## Results for crystals that contain strontium: minimum direct gaps

The table lists the minimum direct gaps of 12 crystals that contain strontium, calculated with mBJ in VASP. The crystal structures had been relaxed with PBE before these calculations. Mean atomic masses were taken from the formulas and did not come from the calculations.

```
crystal    structure  mean atomic mass (u)  minimum direct gap (eV)
Sr2ZrTiO6       I4/m                    41                      3.5
SrCaSn2O6     P4/mmm                    46                      3.9
Sr2HfTiO6     P4/mmm                    50                      3.2
BaSrF4        P4/mmm                    50                      9.7
SrZr2PbO6     P4/mmm                    57                      4.1
Sr2Ta2O7       Fd-3m                    59                      2.4
SrS        rock salt                    60                      4.1
Sr3Hf2O7      I4/mmm                    61                      5.4
SrCuBiO3        Cmcm                    68                      1.6
SrHf2PbO6       Pmm2                    75                      4.4
SrSe       rock salt                    83                      3.7
SrTe       rock salt                   108                      3.1
```

Of all entries, the minimum direct gap of BaSrF4 was largest (9.7 eV), and that of SrCuBiO3 was smallest (1.6 eV). In these results, mean atomic mass and minimum direct gap did not appear to be related in any clear way. For SrS 4.1 eV, SrSe 3.7 eV, SrTe 3.1 eV, in which one element moved down its group, the minimum direct gap went down at every step.